### Calculated Poisson's ratio and transverse speed of sound of crystals that contain magnesium

Using r2SCAN+D3(BJ) in the unnamed code, we calculate the Poisson's ratio and transverse speed of sound for each of 10 crystals that contain magnesium. The table shows the values.

```json
[
  {"crystal": "Mg4Hg2Te3Se3", "structure": "P3m1", "Poisson's ratio": 0.37, "transverse speed of sound (km/s)": 1.596},
  {"crystal": "LiMgBi", "structure": "half-Heusler", "Poisson's ratio": 0.29, "transverse speed of sound (km/s)": 1.808},
  {"crystal": "MgSnO3", "structure": "R-3", "Poisson's ratio": 0.28, "transverse speed of sound (km/s)": 3.910},
  {"crystal": "MgCuBi", "structure": "half-Heusler", "Poisson's ratio": 0.27, "transverse speed of sound (km/s)": 2.152},
  {"crystal": "MgTiO3", "structure": "R-3", "Poisson's ratio": 0.27, "transverse speed of sound (km/s)": 4.975},
  {"crystal": "MgGeN2", "structure": "P3m1", "Poisson's ratio": 0.27, "transverse speed of sound (km/s)": 4.252},
  {"crystal": "K2MgZnF6", "structure": "Fm-3m", "Poisson's ratio": 0.27, "transverse speed of sound (km/s)": 3.546},
  {"crystal": "Mg2TiSiO6", "structure": "R3", "Poisson's ratio": 0.26, "transverse speed of sound (km/s)": 5.344},
  {"crystal": "MgGeO3", "structure": "R-3", "Poisson's ratio": 0.26, "transverse speed of sound (km/s)": 4.702},
  {"crystal": "Mg2HfSiO6", "structure": "R3", "Poisson's ratio": 0.25, "transverse speed of sound (km/s)": 4.185}
]
```

Of all entries, Mg4Hg2Te3Se3 shows the highest Poisson's ratio (0.37) and Mg2HfSiO6 the lowest Poisson's ratio (0.25). The transverse speed of sound tends to fall as the Poisson's ratio rises: where the Poisson's ratio is higher, the transverse speed of sound is mostly lower.

The tendency does not hold for MgTiO3 and Mg2HfSiO6. Although MgTiO3 has the higher Poisson's ratio of the two, 0.27 against 0.25, its transverse speed of sound of 4.975 km/s is higher than the 4.185 km/s of Mg2HfSiO6. Likewise, MgSnO3 shows the higher Poisson's ratio (0.28, compared with 0.27 for MgCuBi), while its transverse speed of sound is higher: 3.910 km/s against 2.152 km/s for MgCuBi. Among the crystals that contain oxygen, 5 in all, the mean Poisson's ratio is 0.26. For the rest it is 0.29.